For this exercise I calculated the minimum direct gap, electron affinity and ionisation energy of 10 films that contain bromine with HSE06@PBE, running GPAW 26.7.0, and collected the results in the table below. Before these calculations, I relaxed the crystal structures with a different method, PBEsol.

```json
[
  {"crystal": "Cs3I2Br(110)", "crystal structure": "P4/mmm", "film": "6.3 Å", "minimum direct gap (eV)": 4.6, "electron affinity (eV)": 1.2, "ionisation energy (eV)": 5.79},
  {"crystal": "Na5Br2Cl3(001)", "crystal structure": "C2/m", "film": "12.8 Å", "minimum direct gap (eV)": 5.7, "electron affinity (eV)": 1.8, "ionisation energy (eV)": 7.46},
  {"crystal": "CaBrCl(111)", "crystal structure": "–", "film": "8 Å, Br at the surface", "minimum direct gap (eV)": 6.5, "electron affinity (eV)": 2.0, "ionisation energy (eV)": 8.28},
  {"crystal": "CsPbBr3(010)", "crystal structure": "Pnma", "film": "4.5 Å", "minimum direct gap (eV)": 4.7, "electron affinity (eV)": 2.3, "ionisation energy (eV)": 6.96},
  {"crystal": "Ca2SbBr(11-20)", "crystal structure": "P-6m2", "film": "7.9 Å", "minimum direct gap (eV)": 2.0, "electron affinity (eV)": 2.4, "ionisation energy (eV)": 4.23},
  {"crystal": "PbBrF(100)", "crystal structure": "P4/nmm", "film": "10.4 Å", "minimum direct gap (eV)": 3.8, "electron affinity (eV)": 3.0, "ionisation energy (eV)": 6.76},
  {"crystal": "CdSbS2Br(010)", "crystal structure": "C2/m", "film": "7.8 Å", "minimum direct gap (eV)": 2.7, "electron affinity (eV)": 3.9, "ionisation energy (eV)": 6.60},
  {"crystal": "In2PBr(100)", "crystal structure": "Pmn2_1", "film": "4.1 Å", "minimum direct gap (eV)": 1.4, "electron affinity (eV)": 4.1, "ionisation energy (eV)": 5.49},
  {"crystal": "KBrF6(11-20)", "crystal structure": "R-3", "film": "7.6 Å", "minimum direct gap (eV)": 5.2, "electron affinity (eV)": 4.3, "ionisation energy (eV)": 9.48},
  {"crystal": "Si3GeBr(010)", "crystal structure": "–", "film": "13 Å, H-capped, Br at the surface", "minimum direct gap (eV)": 1.2, "electron affinity (eV)": 4.5, "ionisation energy (eV)": 5.58}
]
```

On the whole, ionisation energy rises with minimum direct gap in this table, though not in every case. There are exceptions, such as Ca2SbBr(11-20) and Si3GeBr(010): Ca2SbBr(11-20) has the larger minimum direct gap (2.0 eV against 1.2 eV), yet its ionisation energy is lower (4.23 eV against 5.58 eV). Of all entries, KBrF6(11-20) has the highest ionisation energy, at 9.48 eV, and Ca2SbBr(11-20) the lowest, at 4.23 eV.